Crystals that contain silicon: minimum direct gap and effective hole mass

These are calculated values, not measured ones: minimum direct gap and effective hole mass for 9 crystals that contain silicon, computed with PBEsol using GPAW 26.7.0. The crystal structures were relaxed with PBE beforehand, and these calculations use those geometries.

| crystal | structure | minimum direct gap (eV) | hole mass (mₑ) |
|---|---|---|---|
| HfSiGe2N4O2 | P1 | 2.754 | 3.56 |
| ScNbSi2O8 | I-4m2 | 2.981 | 2.48 |
| TiSiO4 | P-42_1m | 1.556 | 1.91 |
| TiSiO4 | Cmmm | 0.906 | 1.85 |
| Mg2TiSiO6 | R3 | 3.438 | 1.63 |
| Si2GeSnO8 | P2/m | 2.084 | 1.35 |
| Si3GeO8 | P2/m | 3.485 | 1.28 |
| Si3N4 | P6_3/m | 4.323 | 1.01 |
| ZnSiN2 | R3m | 0.608 | 0.53 |

The effective hole mass does not follow the minimum direct gap in any clear way across these crystals.